Calculations with ABINIT 10.8.3 at the WC level yielded the band gap and mean nearest-neighbour distance reported below for 17 crystals that contain sulfur. The mean atomic mass given in the table follows from the composition alone and does not depend on the calculations.

```
crystal        structure  mean atomic mass (u)  band gap (eV)  mean nearest-neighbour distance (Å)
PbS            rock salt                   120          0.203                               2.9532
SnS            rock salt                    75          0.000                               2.8749
RbScS2              R-3m                    49          1.629                               2.7555
KLiS              P4/nmm                    26          3.122                               2.7337
YS             rock salt                    60          0.000                               2.7325
ZrS2            fluorite                    52          0.000                               2.6824
GeS            rock salt                    52          0.000                               2.6743
LiScS2              R-3m                    29          1.347                               2.5744
ZnHg3TeSe2S           Pm                   123          0.000                               2.5478
ZrS2            P4_2/nmc                    52          0.720                               2.5396
Nb3Au2TeS6         P-62m                    83          0.000                               2.4383
AlAgS2              P3m1                    50          1.761                               2.4015
CdZnS2               R3m                    60          1.223                               2.3703
AgOsS3               R3c                    79          0.000                               2.3396
ZnS          zinc blende                    49          2.046                               2.3191
ZnS               P6_3mc                    49          2.083                               2.3180
Ag2S               Pn-3m                    83          1.612                               2.3130
```

The band gap tends to decrease as the mean atomic mass increases, so that crystals whose mean atomic mass is higher mostly show a smaller band gap. For Ag2S and ZrS2 (fluorite) the tendency does not hold. With 83 u, the mean atomic mass of Ag2S is higher than the 52 u of ZrS2 (fluorite), yet its band gap, 1.612 eV, is larger than 0.000 eV.